On the mean nearest-neighbour distance, elastic constant C33, bulk modulus and elastic constant C11 of crystals that contain selenium

For 11 crystals that contain selenium, the table gives the mean nearest-neighbour distance, elastic constant C33, bulk modulus and elastic constant C11 as calculated with PET-OMat-S+D3(BJ) in UPET. These calculations leave open whether all the crystals can be made, and a number of them exist only on paper.

```json
[
  {"crystal": "Al4SeC2S", "structure": "I-4", "mean nearest-neighbour distance (Å)": 2.07, "C33 (GPa)": 161.32, "bulk modulus (GPa)": 112, "C11 (GPa)": 174.2},
  {"crystal": "In4SeC2S", "structure": "I-4", "mean nearest-neighbour distance (Å)": 2.30, "C33 (GPa)": 101.93, "bulk modulus (GPa)": 77, "C11 (GPa)": 110.4},
  {"crystal": "ZnCdSe2", "structure": "P3m1", "mean nearest-neighbour distance (Å)": 2.51, "C33 (GPa)": 101.17, "bulk modulus (GPa)": 55, "C11 (GPa)": 77.2},
  {"crystal": "MgCdSe2", "structure": "R3m", "mean nearest-neighbour distance (Å)": 2.59, "C33 (GPa)": 77.47, "bulk modulus (GPa)": 50, "C11 (GPa)": 73.7},
  {"crystal": "W2Mo2Te3Se5", "structure": "P3m1", "mean nearest-neighbour distance (Å)": 2.58, "C33 (GPa)": 66.98, "bulk modulus (GPa)": 54, "C11 (GPa)": 156.9},
  {"crystal": "Ga8TeSe7", "structure": "P3m1", "mean nearest-neighbour distance (Å)": 2.48, "C33 (GPa)": 38.12, "bulk modulus (GPa)": 31, "C11 (GPa)": 86.1},
  {"crystal": "In2TeSe", "structure": "P-6m2", "mean nearest-neighbour distance (Å)": 2.75, "C33 (GPa)": 36.55, "bulk modulus (GPa)": 26, "C11 (GPa)": 54.1},
  {"crystal": "In2TeSe", "structure": "P3m1", "mean nearest-neighbour distance (Å)": 2.76, "C33 (GPa)": 35.25, "bulk modulus (GPa)": 27, "C11 (GPa)": 55.0},
  {"crystal": "Al7GaTe4Se4", "structure": "R3m", "mean nearest-neighbour distance (Å)": 2.54, "C33 (GPa)": 33.08, "bulk modulus (GPa)": 27, "C11 (GPa)": 77.4},
  {"crystal": "AlSe", "structure": "P6_3mc", "mean nearest-neighbour distance (Å)": 2.46, "C33 (GPa)": 31.60, "bulk modulus (GPa)": 29, "C11 (GPa)": 89.0},
  {"crystal": "Si2SeS3", "structure": "P-3m1", "mean nearest-neighbour distance (Å)": 2.33, "C33 (GPa)": 23.88, "bulk modulus (GPa)": 42, "C11 (GPa)": 183.4}
]
```

The elastic constant C33 ranges from 23.88 GPa for Si2SeS3 to 161.32 GPa for Al4SeC2S. A higher bulk modulus is, for the most part, accompanied by a higher elastic constant C33. Compare Si2SeS3 and In2TeSe (P-6m2): the first has the higher bulk modulus, 42 GPa against 26 GPa, but its elastic constant C33 is lower, 23.88 GPa against 36.55 GPa. A mean elastic constant C33 of 95.71 GPa is found for the 3 crystals that contain sulfur, compared with 52.53 GPa for the rest.